### Crystals that contain arsenic: estimated Vickers hardness and transverse speed of sound

Below are the estimated Vickers hardness and transverse speed of sound of 20 crystals that contain arsenic. Each value was computed with GFN1-xTB in tblite 0.8.0.

\begin{tabular}{lrrr}
\hline
crystal & structure & estimated Vickers hardness (GPa) & transverse speed of sound (km/s) \\
\hline
In8As5P3 & Pm & 2.65 & 1.83 \\
In3AsP2 & Pmn2\_1 & 3.15 & 2.06 \\
AlGa4InAs6 & P3m1 & 3.87 & 2.25 \\
AlGa2As2P & P1 & 3.76 & 2.43 \\
AlGa2As3 & P3m1 & 4.26 & 2.46 \\
GaAlAs2 & R3m & 4.37 & 2.54 \\
Al2GaAs3 & I-4m2 & 4.29 & 2.57 \\
Al4GaInAs4P2 & Pmm2 & 4.16 & 2.61 \\
AlGa2As2P & P3m1 & 4.74 & 2.73 \\
AlGa4As3P2 & Cm & 4.92 & 2.76 \\
AlGa2As2P & Imm2 & 4.85 & 2.76 \\
Al4As2PN & R3m & 3.79 & 2.77 \\
Al2Ga4As3P3 & P3m1 & 4.75 & 2.81 \\
Al2Ga4As3P3 & C2 & 5.01 & 2.88 \\
Al5As4P & Imm2 & 4.52 & 2.89 \\
AlGaAsP & I2\_12\_12\_1 & 5.12 & 2.99 \\
Al3As2P & P6\_3mc & 4.68 & 3.03 \\
Al4AsP2N & Pm & 4.73 & 3.35 \\
B4As3N & P-43m & 22.46 & 5.35 \\
B7As2P3N2 & Imm2 & 20.69 & 5.93 \\
\hline
\end{tabular}

As a rule, a higher estimated Vickers hardness goes with a higher transverse speed of sound, though not in every case. Compare GaAlAs2 (estimated Vickers hardness 4.37 GPa, transverse speed of sound 2.54 km/s) with Al4As2PN (estimated Vickers hardness 3.79 GPa, transverse speed of sound 2.77 km/s). The estimated Vickers hardness is higher for GaAlAs2, but the transverse speed of sound is lower, contrary to the tendency.